Calculations with PET-OMAD-S in UPET 0.3.1 give the mean nearest-neighbour distance and surface energy shown here. The set holds 15 films with (0001) faces.

| crystal | crystal structure | film | mean nearest-neighbour distance (Å) | surface energy (J/m²) |
|---|---|---|---|---|
| ScSn3(0001) | P6_3/mmc | 5.6 Å | 3.12 | 0.4 |
| Sc(0001) | hcp | 5.2 Å | 3.01 | 1.1 |
| GeSb2Te2Se2(0001) | R-3m | 13.0 Å | 2.87 | 0.3 |
| WSn2(0001) | P6_222 | 15.0 Å | 2.79 | 0.8 |
| Li3Ag(0001) | P6_3/mmc | 9.3 Å | 2.73 | 0.6 |
| BaMo3Se3(0001) | P6_3/m | 11.2 Å | 2.68 | 0.9 |
| Li3Al2(0001) | R-3m | 14.0 Å | 2.67 | 1.9 |
| Li3Ga2(0001) | R-3m | 9.2 Å | 2.57 | 1.8 |
| Ru3W(0001) | P6_3/mmc | 8.6 Å | 2.56 | 2.7 |
| TaW3(0001) | R-3m | 3.7 Å | 2.51 | 3.5 |
| VSi2(0001) | P6_222 | 10.5 Å | 2.46 | 2.2 |
| Mn(0001) | hcp | 8.0 Å | 2.35 | 3.1 |
| Sn3N4(0001) | P6_3/m | 8.6 Å | 2.01 | 1.7 |
| AlCoO3(0001) | R-3 | 8.6 Å | 1.83 | 1.6 |
| B(0001) | R-3m | 4.2 Å | 1.71 | 3.4 |

As a rule, a higher surface energy goes with a smaller mean nearest-neighbour distance. Some crystals may not follow it. Not every crystal fits. Ru3W(0001) has a higher surface energy than AlCoO3(0001) (2.7 J/m² against 1.6 J/m²), but a larger mean nearest-neighbour distance (2.56 Å against 1.83 Å).